We calculate the density of states near the Fermi level and mean nearest-neighbour distance of 16 single layers with RPBE, using SIESTA, and collect the results in the table below.

```
crystal       DOS within 0.2 eV of the Fermi level (states/eV per atom)  mean nearest-neighbour distance (Å)
Ti2Se3S                                                           0.193                                2.520
TiSeS                                                             0.194                                2.505
Ga4Bi2Te3Se6                                                      0.206                                2.717
Ge                                                                0.219                                2.434
TiSe2                                                             0.236                                2.609
SiSnPbC                                                           0.264                                2.239
CdCu3O4                                                           0.335                                1.988
VRe2Se2S4                                                         0.361                                2.421
SnTeS                                                             0.379                                2.627
VW2Se2S4                                                          0.389                                2.443
TaWS4                                                             0.407                                2.455
TaMoS4                                                            0.449                                2.457
VMo2Se2S4                                                         0.453                                2.437
TaSnS4                                                            0.486                                2.527
TiTaS4                                                            0.585                                2.482
ZrSiSnC                                                           0.984                                2.190
```

The density of states near the Fermi level ranges from 0.193 states/eV per atom for Ti2Se3S up to 0.984 states/eV per atom for ZrSiSnC. The density of states near the Fermi level goes up and down with no clear dependence on the mean nearest-neighbour distance. TiSeS and TiTaS4 have nearly the same mean nearest-neighbour distance (2.505 Å and 2.482 Å) but clearly different densities of states near the Fermi level: 0.194 states/eV per atom and 0.585 states/eV per atom.